### Calculated change in volume per atom and distance to the site's neighbours for point defects in crystals that contain selenium

This table holds change in volume per atom and distance to the site's neighbours for 15 point defects in crystals that contain selenium, each obtained from rev-vdW-DF2 calculations run in Quantum ESPRESSO.

| crystal | crystal structure | defect | change in volume (%) | mean distance to neighbours (Å) |
|---|---|---|---|---|
| Sn2SeS3 | P3m1 | I-doped, cell of 24 atoms | 4.7 | 3.04 |
| NbW3SeS7 | P3m1 | 14.3% Sb | 3.0 | 2.91 |
| NbWSe4 | P-3m1 | Ta-doped, cell of 36 atoms | 0.6 | 2.59 |
| TiMoTe3Se | P3m1 | Br-doped, cell of 24 atoms | 0.6 | 2.66 |
| NbSe2 | P-6m2 | Bi-doped, cell of 36 atoms | 0.5 | 3.09 |
| WMoSe4 | P-6m2 | Bi-doped, +2.4% biaxial strain in the (0001) plane, cell of 24 atoms | 0.2 | 2.76 |
| TiPbSe2S2 | P3m1 | Sb-doped, cell of 24 atoms | -0.2 | 2.63 |
| W2TeSe3 | P3m1 | 16.7% Sb | -0.5 | 2.80 |
| W2Mo2Te5Se3 | P3m1 | 16.7% V | -0.6 | 2.53 |
| Mo4Se7S | Pm | Cl-doped, cell of 24 atoms | -0.9 | 2.53 |
| Mo2SeS3 | P-6m2 | Cl-doped, cell of 36 atoms | -0.9 | 2.48 |
| WSnSe4 | P-6m2 | 6.25% Sb | -1.1 | 2.80 |
| Ge4TeSeS2 | Pm | 25% P | -1.1 | 2.45 |
| CrMoSe2S2 | P3m1 | 12.5% P | -2.6 | 2.41 |
| SnSeS | P3m1 | 25% Al | -6.0 | 2.48 |

The change in volume per atom and the distance to the site's neighbours tend to increase together across the table. Ta-doped NbWSe4 and W2TeSe3 with 16.7% Sb go against this: Ta-doped NbWSe4 has the larger change in volume per atom (0.6 % against -0.5 %), yet its distance to the site's neighbours is smaller, 2.59 Å against 2.80 Å.

I-doped Sn2SeS3 has the largest change in volume per atom in the table, 4.7 %, and SnSeS with 25% Al the smallest, -6.0 %. For the remaining entries the mean change in volume per atom is -0.7 %, against 1.4 % for the 3 that contain niobium.